Point defects in crystals that contain nitrogen: calculated gap between filled and empty levels and maximum atomic spin moment

Listed below are gap between filled and empty levels and maximum atomic spin moment for 11 point defects in crystals that contain nitrogen. None of the values is measured, since all come from r2SCAN+rVV10 calculations in the unnamed code.

```json
[
  {"crystal": "ZnGeN2", "crystal structure": "R3m", "defect": "14.3% Ag", "gap between filled and empty levels (eV)": 0.00, "max. spin moment of an atom (μB)": 0.17},
  {"crystal": "YGa2N3", "crystal structure": "P3m1", "defect": "Zn-doped, cell of 24 atoms", "gap between filled and empty levels (eV)": 0.00, "max. spin moment of an atom (μB)": 0.19},
  {"crystal": "B6PN5", "crystal structure": "P31m", "defect": "N interstitial, cell of 37 atoms", "gap between filled and empty levels (eV)": 0.54, "max. spin moment of an atom (μB)": 0.26},
  {"crystal": "Si2N2O", "crystal structure": "Cmc2_1", "defect": "Au-doped, cell of 40 atoms", "gap between filled and empty levels (eV)": 0.76, "max. spin moment of an atom (μB)": 0.27},
  {"crystal": "Zn2GaNO2", "crystal structure": "Cmc2_1", "defect": "Cd-doped, cell of 36 atoms", "gap between filled and empty levels (eV)": 0.17, "max. spin moment of an atom (μB)": 0.32},
  {"crystal": "ScAlIn3N5", "crystal structure": "R3m", "defect": "C-doped, cell of 30 atoms", "gap between filled and empty levels (eV)": 0.36, "max. spin moment of an atom (μB)": 0.37},
  {"crystal": "PdN2O6", "crystal structure": "P2_1/c", "defect": "Si-doped, cell of 36 atoms", "gap between filled and empty levels (eV)": 0.58, "max. spin moment of an atom (μB)": 0.46},
  {"crystal": "Si3N4", "crystal structure": "P31c", "defect": "far pair of Re dopants, cell of 28 atoms", "gap between filled and empty levels (eV)": 0.43, "max. spin moment of an atom (μB)": 0.49},
  {"crystal": "Ge3N4", "crystal structure": "P6_3/m", "defect": "Cu-doped, cell of 42 atoms", "gap between filled and empty levels (eV)": 0.17, "max. spin moment of an atom (μB)": 0.86},
  {"crystal": "CuPN2", "crystal structure": "I-42d", "defect": "Ni-doped, cell of 64 atoms", "gap between filled and empty levels (eV)": 1.28, "max. spin moment of an atom (μB)": 0.88},
  {"crystal": "GaN", "crystal structure": "zinc blende", "defect": "6.25% Cr", "gap between filled and empty levels (eV)": 0.00, "max. spin moment of an atom (μB)": 2.40}
]
```

Crystals that contain gallium number 3 in this table. Their mean gap between filled and empty levels is 0.06 eV, compared with 0.52 eV for the others. No systematic trend links the maximum atomic spin moment to the gap between filled and empty levels in this set.